The table summarizes the maximum atomic spin moment and band gap computed for 7 crystals that contain manganese, using the r2SCANh method as implemented in VASP. All calculations were carried out on structures previously relaxed with r2SCAN. Unlike the other quantities, the mean atomic mass is fixed by the chemical formula and requires no calculation.

```
crystal          structure  mean atomic mass (u)  max. spin moment of an atom (μB)  band gap (eV)
MnTlF3    cubic perovskite                    63                               4.6          3.902
CsMnI3            P6_3/mmc                   114                               4.5          3.832
Cs2MnTe2              Ibam                   115                               4.5          2.776
Cs2MnSe2              Ibam                    96                               4.5          2.778
Cs2MnS2               Ibam                    77                               4.4          2.938
MnCuO2                 P-1                    38                               3.8          1.700
MnSe2O6             P2_1/c                    34                               2.9          2.734
```

Among the crystals listed, MnTlF3 exhibits the largest maximum atomic spin moment, at 4.6 μB, while MnSe2O6 exhibits the smallest, at 2.9 μB. A larger band gap is generally accompanied by a larger maximum atomic spin moment, although the trend is not strict. An exception is provided by Cs2MnS2 and Cs2MnTe2: Cs2MnS2 has the larger band gap (2.938 eV against 2.776 eV), yet its maximum atomic spin moment is smaller (4.4 μB against 4.5 μB).